The table gives the mean nearest-neighbour distance and density of 12 crystals that contain tin, all of which I computed at the MACE-MPA-0 level using MACE.

| crystal | mean nearest-neighbour distance (Å) | density (g/cm³) |
|---|---|---|
| KInSn2O6 (P4/mmm) | 2.1896 | 6.00 |
| Cu2AgAuSn2 (P4/mmm) | 2.7337 | 9.83 |
| BaZr2SnO6 (P4/mmm) | 2.2797 | 5.89 |
| SnPb3Te4 (P4/mmm) | 3.2438 | 7.47 |
| Ti3Co3Si2Sn (P-62m) | 2.4042 | 6.44 |
| SnPb5Te6 (C2/m) | 3.2462 | 7.60 |
| Ba3HfSn2O9 (P4/mmm) | 2.2641 | 7.31 |
| ZrHfNi2Sn2 (R3m) | 2.6415 | 9.03 |
| SiSn2C (R3m) | 2.1485 | 5.45 |
| LiSnNO (Pca2_1) | 1.9947 | 4.79 |
| ZnCdSnO3 (Imm2) | 2.1441 | 5.94 |
| Mn2CoSn (F-43m) | 2.6175 | 8.65 |

Crystals with a larger mean nearest-neighbour distance tend to have a higher density as well. Compare BaZr2SnO6 and KInSn2O6. The mean nearest-neighbour distance of BaZr2SnO6 is larger (2.2797 Å against 2.1896 Å), but its density is lower (5.89 g/cm³ against 6.00 g/cm³), contrary to the tendency. I find the largest mean nearest-neighbour distance for SnPb5Te6 and the smallest for LiSnNO, at 3.2462 Å and 1.9947 Å respectively.